# Crystals of three elements: minimum direct gaps

VASP was used with PBE0 to calculate minimum direct gaps. The calculations cover 11 crystals of three elements. The table below gives the results. The structures used here come from a prior relaxation with r2SCAN. The column for mean atomic mass does not come from the calculations. It is derived from the formula of each crystal.

```
crystal,structure,mean atomic mass (u),minimum direct gap (eV)
Sc2Ti2O7,Fd-3m,27,4.7
SrSnO3,Pnma,51,4.3
Sc5Al3N8,R-3m,26,3.4
LiAlSe2,R3m,48,2.4
In3BN4,R-3m,51,2.1
GaBAs2,R3m,58,1.8
Ca5Ga2As6,Pbam,61,1.5
CdHg4S5,Imm2,108,1.2
LiAgO,half-Heusler,44,0.8
Hg4Te3Se,P-43m,158,0.8
Hg6Se5S,R3,136,0.7
```

Of all crystals in the table, Sc2Ti2O7 has the largest minimum direct gap, with 4.7 eV. Hg6Se5S has the smallest, with 0.7 eV. The minimum direct gap and the mean atomic mass mostly move in opposite directions. Where the minimum direct gap is larger, the mean atomic mass is usually lower. Compare GaBAs2 with LiAgO. The minimum direct gap is 1.8 eV for GaBAs2 and 0.8 eV for LiAgO, so it is larger for GaBAs2. The mean atomic mass is 58 u for GaBAs2 and 44 u for LiAgO, which is higher for GaBAs2. The mean minimum direct gap is 0.9 eV for the 3 crystals that contain mercury and 2.6 eV for all others.